For 6 crystals that contain palladium, the net spin moment per atom and mean nearest-neighbour distance were calculated at the PBEsol level using the unnamed plane-wave code. The results are collected in the following table.

```
crystal   structure  net moment per atom (μB)  mean nearest-neighbour distance (Å)
MnInPd2     Heusler                     1.050                                2.731
MnPd2Ge     Heusler                     1.012                                2.650
Fe2PdRu      P4/mmm                     1.722                                2.547
CoNi3Pd4        R3m                     0.651                                2.543
Ni5Pd2Pt     P4/mmm                     0.547                                2.542
Ni5Pd          C2/m                     0.592                                2.444
```

The largest mean nearest-neighbour distance in the table belongs to MnInPd2, with 2.731 Å. The smallest belongs to Ni5Pd, with 2.444 Å. In general, the larger the mean nearest-neighbour distance, the larger the net spin moment per atom, although the trend is not strict.

Compare MnInPd2 and Fe2PdRu: the mean nearest-neighbour distance is 2.731 Å for MnInPd2 and 2.547 Å for Fe2PdRu, so MnInPd2 has the larger mean nearest-neighbour distance. Its net spin moment per atom, however, is smaller: 1.050 μB against 1.722 μB. Fe2PdRu and CoNi3Pd4 have nearly the same mean nearest-neighbour distance, 2.547 Å and 2.543 Å, but clearly different net spin moments per atom: 1.722 μB and 0.651 μB.